The transverse speed of sound, maximum zone-centre phonon frequency without LO shift and Poisson's ratio of crystals that contain aluminium

In the following table I have gathered the transverse speed of sound, maximum zone-centre phonon frequency without LO shift and Poisson's ratio of 13 crystals that contain aluminium, which were obtained from MACE-MPA-0 calculations carried out in MACE.

```
crystal             transverse speed of sound (km/s)  max. phonon at Γ, no LO shift (cm⁻¹)  Poisson's ratio
AlGaBN3 (C222_1)                                5.33                                   859            0.241
Y2Sc2AlN5 (R3m)                                 4.87                                   632            0.237
ScAlGa2N4 (R3m)                                 4.54                                   684            0.273
KZr2AlO6 (Fm-3m)                                3.79                                   805            0.321
AlGa3In4N8 (P-4)                                3.20                                   679            0.294
TiAlNi2 (Heusler)                               2.95                                   289            0.343
AlGaFe2 (P4/mmm)                                2.93                                   294            0.290
AlGa4As4P (Imm2)                                2.84                                   389            0.282
Al3Ga4As7 (Cm)                                  2.77                                   336            0.297
Al2Pd9Ge (P4/mmm)                               2.39                                   225            0.333
Al2CuAg (Pmm2)                                  2.37                                   309            0.341
AlGa2SbN2 (P3m1)                                2.34                                   582            0.309
Cr2AlGe (P6_3/mmc)                              2.16                                   220            0.346
```

In most cases, the crystals with a higher transverse speed of sound are also the ones whose maximum zone-centre phonon frequency without LO shift is higher, so the two properties tend to rise together. TiAlNi2 does not follow this trend, however: its transverse speed of sound is higher than that of AlGa2SbN2 (2.95 km/s against 2.34 km/s), yet its maximum zone-centre phonon frequency without LO shift, 289 cm⁻¹, is lower than the 582 cm⁻¹ of AlGa2SbN2. Al2CuAg and AlGa2SbN2 have nearly the same transverse speed of sound (2.37 km/s and 2.34 km/s), but their maximum zone-centre phonon frequency without LO shift differs clearly, being 309 cm⁻¹ for Al2CuAg and 582 cm⁻¹ for AlGa2SbN2. If the table is split into the 5 crystals that contain nitrogen and the others, the mean maximum zone-centre phonon frequency without LO shift is 687 cm⁻¹ for the first group and 358 cm⁻¹ for the second.

It should be kept in mind that calculations of this kind do not show whether all of these crystals can actually be made, and some of them exist only on paper.